For 10 crystals that contain sodium, the band gaps come from calculations with BLYP in VASP. The table collects them. These calculations start from structures relaxed with a different method, PBEsol. The mean atomic mass column is not computed. It is fixed by the chemical formula.

```
crystal        structure  band gap (eV)  mean atomic mass (u)
NaLiCl2           P4/mmm            5.7                  25.2
NaCl           rock salt            5.2                  29.2
Na5BrCl4            R-3m            4.3                  33.7
NaLiAl2Se4        C222_1            2.7                  50.0
NaBiO3               R-3            1.2                  56.0
NaAuRe2O8            I-4            1.3                  60.0
Na4Sb4Se7S           R3m            0.8                  72.7
Na3AgSb4Se7S          Cm            0.3                  78.0
Na2Ag2Sb4Se7S         Cm            0.0                  83.4
NaAg3Sb4Se7S         R3m            0.0                  88.7
```

The mean band gap is 5.1 eV for the 3 crystals that contain chlorine, and 0.9 eV for the others. In general, a larger band gap goes with a lower mean atomic mass. NaAuRe2O8 and NaBiO3 go against this. NaAuRe2O8 has a larger band gap (1.3 eV against 1.2 eV), yet its mean atomic mass is higher (60.0 u against 56.0 u). BLYP usually gives band gaps that are smaller than measured values.